Results for point defects in crystals that contain indium: maximum atomic spin moment and gap between filled and empty levels

Listed below are 10 point defects in crystals that contain indium together with their maximum atomic spin moment and gap between filled and empty levels, as obtained from calculations with HSEsol in VASP. The crystal structures had been relaxed with PBE beforehand.

| crystal | crystal structure | defect | max. spin moment of an atom (μB) | gap between filled and empty levels (eV) |
|---|---|---|---|---|
| Ga5InN6 | P3m1 | Ga vacancy (site 2 of 5), cell of 35 atoms | 0.607 | 0.17 |
| ZnIn2O4 | spinel | In vacancy, cell of 27 atoms | 0.437 | 0.00 |
| Al2GaInN4 | Pm | 12.5% C | 0.327 | 0.00 |
| In4As3P | P-43m | Ge-doped, cell of 32 atoms | 0.251 | 0.00 |
| In2TeSe | – | 25% P, sheet | 0.250 | 0.62 |
| LiInSe2 | Pna2_1 | Li-on-In antisite, cell of 32 atoms | 0.244 | 0.17 |
| InBr | Cmcm | Cd-doped, cell of 24 atoms | 0.244 | 0.58 |
| InAs | zinc blende | In vacancy, cell of 31 atoms | 0.227 | 0.00 |
| InN | wurtzite | Cd-doped, cell of 36 atoms | 0.226 | 0.14 |
| AlInAsP | R3m | In vacancy, cell of 27 atoms | 0.108 | 0.00 |

- Of all crystals listed, the Ga vacancy in Ga5InN6 shows the largest maximum atomic spin moment (0.607 μB). At the other end of the range stands the In vacancy in AlInAsP, with 0.108 μB.
- For the crystals considered here, the gap between filled and empty levels and the maximum atomic spin moment vary largely independently of each other.
- The 3 crystals that contain arsenic have a mean maximum atomic spin moment of 0.195 μB, compared with 0.334 μB for the remaining ones.